**Calculated work function, surface energy and density of states near the Fermi level for films with (010) faces**

For 12 films with (010) faces we calculated the work function, surface energy and density of states near the Fermi level with PBE in GPAW, and the results are gathered in the table below.

| crystal | crystal structure | film | work function (eV) | surface energy (J/m²) | DOS within 0.2 eV of the Fermi level (states/eV per atom) |
|---|---|---|---|---|---|
| CuAg2Sn(010) | P2_1/m | 4.6 Å | 4.35 | 0.7 | 0.463 |
| TiNbO4(010) | Cmmm | 3.4 Å | 5.23 | 0.9 | 0.504 |
| ZrTiCrN3(010) | Imm2 | 8.8 Å | 3.04 | 1.1 | 0.331 |
| Pt2SiGe(010) | Pmn2_1 | 11.6 Å | 4.74 | 1.2 | 0.294 |
| ZrWSi2Ge2(010) | Amm2 | 4.8 Å | 4.06 | 1.3 | 0.681 |
| Al2Ni(010) | P2_1/m | 4.2 Å | 4.41 | 1.4 | 0.548 |
| PdPtGe2(010) | Pmc2_1 | 6.3 Å | 4.83 | 1.5 | 0.519 |
| TiMoGe2(010) | P-6m2 | 6.1 Å | 3.81 | 1.6 | 0.971 |
| Zr2CoP(010) | P2_1/m | 7.3 Å | 3.54 | 1.9 | 0.899 |
| ZrHfN(010) | Cmmm | 7.7 Å | 3.31 | 2.1 | 0.741 |
| CoNiGe2(010) | Pmn2_1 | 21.3 Å | 4.65 | 2.1 | 0.617 |
| HfMoP2(010) | Imm2 | 5.1 Å | 4.33 | 2.3 | 0.705 |

The density of states near the Fermi level and the surface energy broadly move together here, with a higher density of states near the Fermi level typically paired with a higher surface energy. One exception to this is TiMoGe2(010), which has a higher density of states near the Fermi level than HfMoP2(010) (0.971 states/eV per atom against 0.705 states/eV per atom), yet its surface energy of 1.6 J/m² is lower than the 2.3 J/m² of HfMoP2(010). The same happens with CuAg2Sn(010) and Pt2SiGe(010): although the density of states near the Fermi level of CuAg2Sn(010) is higher (0.463 states/eV per atom compared with 0.294 states/eV per atom), the surface energy of CuAg2Sn(010) is lower, at 0.7 J/m² against 1.2 J/m² for Pt2SiGe(010).